## Band gaps of crystals that contain oxygen

The following table holds calculated values. It gives the band gaps for 10 crystals that contain oxygen. The calculations used PBEsol+U in SIESTA 5.4.2. All structures had already been relaxed with r2SCAN. This is a different method from the one used for the values. The mean atomic mass is not a result of the calculations. It follows from the formula of each crystal.

```
crystal             mean atomic mass (u)  band gap (eV)
MnO2 (P4_2nm)                         29           0.67
BaSn2PbO6 (P4/mmm)                    68           0.76
AlInCu2O4 (P2/m)                      42           1.26
Ca3Mn2O8 (R-3m)                       28           1.43
GeSnO4 (F-43m)                        43           1.83
BaTi2PbO6 (P4mm)                      54           2.04
CaHf2PbO6 (P4/mmm)                    70           2.92
BaZr2PbO6 (Amm2)                      62           3.22
ZrTiO4 (P2/c)                         34           3.31
Li4TiCO6 (C2)                         15           4.19
```

In this table, the mean atomic mass and the band gap show no clear relation.